Calculations with HSEsol in VASP were carried out for 9 crystals that contain iron, and the resulting band gap and maximum atomic spin moment are collected in the table. The structures used were not relaxed with the present method but had been relaxed earlier with PBEsol.

| crystal | structure | band gap (eV) | max. spin moment of an atom (μB) |
|---|---|---|---|
| LiFeS2O8 | C2/m | 3.04 | 4.28 |
| NaFeSe2 | P4_12_12 | 1.78 | 3.61 |
| FeAg2SnS4 | Fmm2 | 1.36 | 3.42 |
| Ti2AlFeO6 | R-3 | 0.95 | 3.36 |
| SrZrFe2O6 | P4/mmm | 0.00 | 2.12 |
| Sr2MnFeO6 | P4/mmm | 0.00 | 3.56 |
| Ba2NbFeO6 | P4/mmm | 0.00 | 4.21 |
| FeS | rock salt | 0.00 | 3.63 |
| Ba2FeMoO6 | P4/mmm | 0.00 | 4.16 |

Of all entries, LiFeS2O8 has the largest maximum atomic spin moment, at 4.28 μB, while SrZrFe2O6 has the smallest maximum atomic spin moment, at 2.12 μB. No clear relation between band gap and maximum atomic spin moment is seen in this table.